The table below lists 12 crystals that contain nitrogen with their minimum optical phonon frequency, Young's modulus and formation energy. All of these values come from PET-OMAD-S calculations run in UPET.

```
crystal          min. optical phonon at Γ (cm⁻¹)  Young's modulus (GPa)  formation energy (eV/atom)
ZrTi5N6 (C2/m)                               161                    369                      −1.933
Hf3Nb2N5 (C2/m)                               74                    351                      −1.653
HfNb3N4 (P-6m2)                              100                    386                      −1.469
ZrHf3N2 (Amm2)                                31                    217                      −1.395
ZrNb7N8 (Pmmm)                              −266                    393                      −1.278
Si3N4 (I-43d)                                266                    357                      −1.173
Hf3Sn3N8 (R-3m)                               64                    222                      −0.840
AlGa2BN4 (Cm)                                145                    180                      −0.788
KLi3H8N4 (I-4)                                91                     17                      −0.529
Ga2PN (P-4m2)                                132                    164                      −0.293
AlTlPN (Pmc2_1)                               49                    105                      −0.202
InTlN2 (Cm)                                   51                    114                       0.404
```

The Young's modulus spans from 17 GPa for KLi3H8N4 up to 393 GPa for ZrNb7N8. The Young's modulus and the formation energy mostly pull in opposite directions here. Where the Young's modulus is higher, the formation energy is usually lower. One pair that breaks the pattern is ZrNb7N8 and Hf3Nb2N5. The Young's modulus of ZrNb7N8 is 393 GPa and that of Hf3Nb2N5 is 351 GPa, yet the formation energy of ZrNb7N8, −1.278 eV/atom, is higher than the −1.653 eV/atom of Hf3Nb2N5. Group the crystals into those that contain niobium, 3 of them, and the others. The mean Young's modulus is 377 GPa for the first group and 194 GPa for the second. A quick reading rule for phonon tables like this one is that negative means imaginary. An imaginary frequency, in turn, means the structure is not stable in the form we gave it.